## Crystals of space group R3m and their computed band gaps

Here we have 11 crystals of space group R3m. Their band gaps were computed with PBE, using GPAW. Before these calculations, the crystal structures were relaxed with a different method, PBEsol. Unlike the other columns, the mean atomic mass needs no calculation, since the formula fixes it.

| crystal | band gap (eV) | mean atomic mass (u) |
|---|---|---|
| CdZnS2 | 1.405 | 60.5 |
| Cu2AgSn | 0.000 | 88.4 |
| Si3CO8 | 5.093 | 18.7 |
| GeSn3Se4 | 0.000 | 93.1 |
| ScInN2 | 1.316 | 46.9 |
| GaInP2 | 0.767 | 61.6 |
| HfSi2N4 | 2.429 | 41.5 |
| Al8SbAs3P4 | 0.834 | 42.9 |
| Nb2Co9Mo | 0.000 | 67.7 |
| Hg2PI | 0.000 | 139.8 |
| GaAgSeO | 0.000 | 68.1 |

If you compare crystals two at a time, the one with the higher mean atomic mass mostly has the smaller band gap. Look at CdZnS2 and Al8SbAs3P4 to see that the rule is not strict: CdZnS2 has a higher mean atomic mass (60.5 u against 42.9 u), but a larger band gap (1.405 eV against 0.834 eV).